Calculations with LDA in SIESTA 5.4.2 gave the mean nearest-neighbour distance, ionisation energy and band gap of 9 sheets that contain molybdenum. The table shows the results.

| crystal | form | mean nearest-neighbour distance (Å) | ionisation energy (eV) | band gap (eV) |
|---|---|---|---|---|
| WMoSe2S2 | single layer | 2.432 | 5.748 | 1.74 |
| MoS2 | turned 180°, S over Mo | 2.389 | 5.622 | 1.13 |
| ZrMo2O8 | single layer | 1.783 | 8.928 | 3.11 |
| W2MoTe6 | single layer | 2.717 | 4.983 | 1.16 |
| MoSe2 | turned 180°, Se over a hollow | 2.527 | 5.492 | 1.23 |
| Mo2Se3S | 2 layers | 2.457 | 5.077 | 0.94 |
| MoTe4Br | 2 layers | 2.773 | 5.059 | 0.78 |
| WMoS4 | 3 layers | 2.390 | 5.441 | 0.93 |
| WMoSe4 | 2 layers | 2.529 | 5.428 | 1.20 |

There is a trend between the ionisation energy and the band gap. Crystals with a higher ionisation energy mostly show a larger band gap. WMoS4 and W2MoTe6 go against this trend. WMoS4 has the higher ionisation energy of the two, 5.441 eV against 4.983 eV. Yet its band gap is smaller: 0.93 eV against 1.16 eV. Of all crystals here, ZrMo2O8 has the largest band gap, with 3.11 eV. At the other end is MoTe4Br, with 0.78 eV.